### Ionisation energy and band gap across a set of single layers

For 13 single layers we list here the ionisation energy and band gap, which were obtained from calculations with PBE+D3(BJ), carried out in GPAW 26.7.0. The geometries on which these values rest were obtained earlier by relaxation with PBEsol.

| crystal | ionisation energy (eV) | band gap (eV) |
|---|---|---|
| MgCdCl4 | 8.085 | 4.6 |
| InSe | 5.973 | 1.7 |
| BiAsS3 | 5.810 | 1.4 |
| SnSe2 | 5.785 | 0.8 |
| SiGeP2 | 5.725 | 1.7 |
| Si3Ge2SnP6 | 5.626 | 1.5 |
| Ga2TeSe | 5.507 | 1.7 |
| Bi2Sb4Se9 | 5.460 | 0.6 |
| Sb2Se3 | 5.378 | 0.5 |
| Bi4Te5Se | 5.324 | 0.6 |
| GaTe | 5.310 | 1.6 |
| Na2SnH6Se6 | 5.305 | 2.0 |
| As2Se3 | 4.943 | 1.6 |

The band gaps range from 0.5 eV for Sb2Se3 up to 4.6 eV for MgCdCl4. The ionisation energy and the band gap of these crystals do not appear to be related in any clear way.